**Calculated band gap, density and lattice parameter a of crystals of space group P-6m2 that contain chlorine**

The table lists 7 crystals of space group P-6m2 that contain chlorine. For each, it gives the band gap, density and lattice parameter a. The values were calculated with rev-vdW-DF2 in CP2K.

```
crystal    band gap (eV)  density (g/cm³)   a (Å)
Ga2PCl             0.652             2.93  3.8686
In2PCl             0.620             3.56  4.2149
ScNbN2Cl2          0.000             3.88  3.3922
Ba2TlPCl2          0.495             4.57  4.4987
ScTaP2Cl2          0.000             5.18  3.1195
YTaP2Cl2           0.000             5.43  3.2121
TaBiP2Cl2          0.000             6.84  3.1766
```

We saw a tendency in the table. Where the density was higher, the band gap was mostly smaller. Ba2TlPCl2 went against this. Its density was higher than that of ScNbN2Cl2 (4.57 g/cm³ against 3.88 g/cm³). Yet its band gap was larger: 0.495 eV against 0.000 eV. Of all the crystals, TaBiP2Cl2 reached the highest density: 6.84 g/cm³. Ga2PCl had the lowest density: 2.93 g/cm³. The mean density was 5.82 g/cm³ for the 3 crystals that contain tantalum. It was 3.74 g/cm³ for all other crystals.